This section reports the band gap and ionisation energy of 10 films with (10-10) faces. The values were computed at the PBEsol level using the unnamed code.

| crystal | crystal structure | film | band gap (eV) | ionisation energy (eV) |
|---|---|---|---|---|
| AlAs(10-10) | wurtzite | 6.9 Å | 1.53 | 5.43 |
| MgO(10-10) | P6_3/mmc | 12.1 Å | 3.09 | 5.28 |
| Cs3RbI2Br2(10-10) | R-3m | 4.5 Å | 0.73 | 3.18 |
| InN(10-10) | wurtzite | 6.1 Å | 0.63 | 5.24 |
| Mg3N2(10-10) | P6_3/mmc | 9.0 Å | 0.32 | 3.41 |
| SiGe(10-10) | R-3m | 6.9 Å, H-capped | 1.37 | 4.80 |
| InAs(10-10) | wurtzite | 11.2 Å | 0.58 | 4.89 |
| GaN(10-10) | wurtzite | 13.8 Å | 1.62 | 5.76 |
| BaCl2(10-10) | P-62m | 20.7 Å | 4.51 | 6.85 |
| AlAgO2(10-10) | P6_3/mmc | 12.5 Å | 1.16 | 5.26 |

The table shows a tendency for the band gap to grow as the ionisation energy grows. The tendency does not hold for InN(10-10) and SiGe(10-10). Of the two, InN(10-10) has the higher ionisation energy, at 5.24 eV compared with 4.80 eV. Its band gap, however, is smaller: 0.63 eV compared with 1.37 eV. The ionisation energy ranges from 3.18 eV for Cs3RbI2Br2(10-10) to 6.85 eV for BaCl2(10-10). With ionisation energies of 5.28 eV and 5.24 eV, MgO(10-10) and InN(10-10) are close in ionisation energy. In band gap they are far apart, at 3.09 eV and 0.63 eV.